Calculated values of minimum optical phonon frequency, formation energy, maximum zone-centre phonon frequency without LO shift and mean nearest-neighbour distance are given for 12 crystals that contain cadmium. All calculations were carried out in SevenNet 0.13.0 at the SevenNet-l3i5 level.

```
crystal       structure  min. optical phonon at Γ (cm⁻¹)  formation energy (eV/atom)  max. phonon at Γ, no LO shift (cm⁻¹)  mean nearest-neighbour distance (Å)
Mg2ZnCdO4            Pm                               82                     -1.9045                                   566                                2.016
Mg3Zn4CdO8           Pm                               56                     -1.8018                                   584                                2.003
CaCdS2O8           Amm2                               52                     -1.7770                                  1075                                1.633
ZnCdSnO4           Pmma                               48                     -1.4150                                   634                                2.060
ZnCd5SeS5            P2                               44                     -0.6649                                   276                                2.499
ZnCdTeSe           P3m1                               38                     -0.5000                                   175                                2.640
CdAg2SnS4          Ama2                               26                     -0.3582                                   327                                2.485
Cd2Hg2SeS3           Cm                               25                     -0.3962                                   262                                2.603
YCd4BiO4         P4/mmm                               23                     -1.2197                                   407                                2.365
Cd4Ni2Te3Se3         Pm                               11                     -0.3270                                   218                                2.543
NbCd               Pmma                              -44                      0.2190                                   158                                2.845
ScInCd3O6           R3m                              -50                     -1.6330                                   561                                2.182
```

In general, the minimum optical phonon frequency is lower where the formation energy is higher. Compare CdAg2SnS4 and ScInCd3O6: the formation energy is higher for CdAg2SnS4 (-0.3582 eV/atom against -1.6330 eV/atom), whereas the minimum optical phonon frequency of CdAg2SnS4 is higher (26 cm⁻¹ against -50 cm⁻¹). This does not follow the tendency. The lowest minimum optical phonon frequency was calculated for ScInCd3O6, -50 cm⁻¹, whereas Mg2ZnCdO4 reaches the highest minimum optical phonon frequency in the set, 82 cm⁻¹. A mean minimum optical phonon frequency of 54 cm⁻¹ is obtained for the 5 crystals that contain zinc, compared with 6 cm⁻¹ for the others. Negative frequencies in the table below stand for imaginary phonon modes. A structure with such modes is not stable in the form in which it was computed.